### Calculated maximum zone-centre phonon frequency without LO shift, mean nearest-neighbour distance, formation energy and minimum optical phonon frequency of crystals that contain titanium

We look at the maximum zone-centre phonon frequency without LO shift, mean nearest-neighbour distance, formation energy and minimum optical phonon frequency of 11 crystals that contain titanium. The numbers are calculated, not measured. The method is LDA, and the program is CP2K 2026.2.

| crystal | structure | max. phonon at Γ, no LO shift (cm⁻¹) | mean nearest-neighbour distance (Å) | formation energy (eV/atom) | min. optical phonon at Γ (cm⁻¹) |
|---|---|---|---|---|---|
| TiO2 | rutile | 825 | 1.93 | -3.3947 | 94.8 |
| PbTiO3 | cubic perovskite | 518 | 2.10 | -2.5709 | -145.0 |
| TiMoSeS3 | P3m1 | 451 | 2.41 | -1.1373 | 28.2 |
| TiMoS4 | P-6m2 | 449 | 2.39 | -1.2367 | 32.7 |
| TiAsCl | P3m1 | 329 | 2.47 | -1.0619 | 153.8 |
| TiInP2 | P4/mmm | 324 | 2.56 | -0.4021 | -79.9 |
| TiSe2 | CdI2 type | 315 | 2.52 | -1.1834 | 144.2 |
| ZrTiCo2As2 | P-4m2 | 305 | 2.42 | -0.9317 | 144.4 |
| TiCu2HgTe4 | I-42m | 292 | 2.58 | -0.1965 | 36.0 |
| TiSnSe4 | P2/m | 280 | 2.57 | -0.6819 | 51.9 |
| TiSnSe4 | P-3m1 | 277 | 2.61 | -0.7057 | 26.3 |

Look at the mean nearest-neighbour distance and the maximum zone-centre phonon frequency without LO shift side by side. Where the mean nearest-neighbour distance is larger, the maximum zone-centre phonon frequency without LO shift is mostly lower. Compare TiInP2 with ZrTiCo2As2. The mean nearest-neighbour distance of TiInP2 is larger, 2.56 Å against 2.42 Å. But the maximum zone-centre phonon frequency without LO shift of TiInP2 is higher, 324 cm⁻¹ against 305 cm⁻¹. The largest mean nearest-neighbour distance in the table is that of TiSnSe4 (P-3m1). The smallest is that of TiO2. The table lists negative phonon frequencies. By convention, a negative value here marks an imaginary frequency. The structure in this form is therefore not stable. These results do not tell us which crystals can be made. Some of the crystals exist only on paper.